Computed layer spacing and minimum direct gap of sheets that contain oxygen

For 9 sheets that contain oxygen, r2SCAN+rVV10 calculations in VASP yield the layer spacing and minimum direct gap shown in the table.

| crystal | form | layer spacing (Å) | minimum direct gap (eV) |
|---|---|---|---|
| SnPbO2 | 2 layers | 5.0697 | 1.60 |
| GeO | 5 layers | 4.3096 | 1.60 |
| SnPb3O4 | 2 layers | 5.0682 | 1.71 |
| CdH2O2 | 3 layers | 4.5858 | 2.45 |
| NbSn2BiO6 | 2 layers | 6.6732 | 2.51 |
| Bi2BrClO2 | 2 layers | 7.8678 | 3.27 |
| MgH2O2 | 4 layers | 4.6122 | 4.03 |
| SnPHO3 | 2 layers | 6.0830 | 4.29 |
| B2O3 | 4 layers | 2.9728 | 5.99 |

Across the table, the layer spacing and the minimum direct gap vary without a clear connection.